# Sheets that contain selenium: minimum direct gap and mean nearest-neighbour distance

All values in this table were calculated with LDA, using the unnamed code. It covers the minimum direct gap and mean nearest-neighbour distance of 10 sheets that contain selenium.

\begin{tabular}{lrrr}
\hline
crystal & form & minimum direct gap (eV) & mean nearest-neighbour distance (Å) \\
\hline
WSe2 & single layer & 1.745 & 2.507 \\
Pt3Se4S2 & single layer & 1.607 & 2.423 \\
Y2Te2Se & single layer & 1.365 & 2.926 \\
HfSe2 & parallel, Se over Se & 1.266 & 2.635 \\
Bi2Te2Se & single layer & 1.161 & 3.013 \\
BiSbSe3 & single layer & 1.015 & 2.825 \\
GaInSeS & 3 layers & 0.813 & 2.469 \\
Pt2SnSe3S3 & single layer & 0.779 & 2.484 \\
P2Te2Se & single layer & 0.649 & 2.670 \\
Sc3BiTe5Se & 2 layers & 0.250 & 2.780 \\
\hline
\end{tabular}

The mean nearest-neighbour distance was largest for Bi2Te2Se (3.013 Å) and smallest for Pt3Se4S2 (2.423 Å). Sorting the entries by mean nearest-neighbour distance did not bring any order into the minimum direct gap. A pair with almost equal mean nearest-neighbour distance but distinct minimum direct gap was WSe2 and Pt2SnSe3S3: 2.507 Å and 2.484 Å, against 1.745 eV and 0.779 eV.